# Calculated maximum shift of a host atom and defect formation energy of point defects in crystals that contain arsenic

We calculated the maximum shift of a host atom and defect formation energy of 12 point defects in crystals that contain arsenic with PET-OMat-S, using UPET, and collected the results in the table.

```
crystal     crystal structure                                                       defect  max. shift of a host atom (Å)  defect formation energy (eV)
AlGa2As2P                Imm2                          Al-on-Ga antisite, cell of 30 atoms                          0.010                          −0.3
FeAs2                    Pnnm                            Ar interstitial, cell of 25 atoms                          1.553                           7.8
Al2GaAs3                 Imm2                            Li interstitial, cell of 31 atoms                          0.064                          −0.3
Al7As3P4                  R3m                   As vacancy (site 2 of 3), cell of 41 atoms                          0.266                           3.5
AlIn4As5                  R3m                   As vacancy (site 3 of 5), cell of 29 atoms                          0.345                           2.1
Ga2AsP                    R3m                          Ga-on-As antisite, cell of 28 atoms                          0.058                           2.0
In4As3P                   R3m                                  P vacancy, cell of 31 atoms                          0.431                           2.1
AlInAsP                  Pmm2                                 In vacancy, cell of 31 atoms                          0.526                           3.5
B2AsN                   P-4m2                                  N vacancy, cell of 31 atoms                          0.396                           3.2
AlGa4As4P                  Cm            Al-on-Ga antisite (site 2 of 4), cell of 30 atoms                          0.010                          −0.3
AlGaIn2As4                R3m           In-on-As antisite (next to 4 In), cell of 32 atoms                          0.185                           1.8
GaInAsP                  P3m1  In-on-As antisite (next to 1 Ga and 3 In), cell of 32 atoms                          0.178                           1.9
```

In most cases a crystal with a higher defect formation energy than another also has a larger maximum shift of a host atom. An exception is the As vacancy in Al7As3P4: its defect formation energy is higher than that of the P vacancy in In4As3P (3.5 eV against 2.1 eV), yet its maximum shift of a host atom is smaller (0.266 Å against 0.431 Å).

Take one more pair, the Ga-on-As antisite in Ga2AsP and the In-on-As antisite in AlGaIn2As4. The defect formation energy is 2.0 eV for the Ga-on-As antisite in Ga2AsP and 1.8 eV for the In-on-As antisite in AlGaIn2As4, so the Ga-on-As antisite in Ga2AsP has the higher defect formation energy. Still, the maximum shift of a host atom of the Ga-on-As antisite in Ga2AsP (0.058 Å) is smaller than that of the In-on-As antisite in AlGaIn2As4 (0.185 Å). Averaged over the 6 crystals that contain gallium, the maximum shift of a host atom is 0.084 Å. The remaining crystals average 0.586 Å. The defect energies are for neutral defects, with atoms exchanged with the pure elements.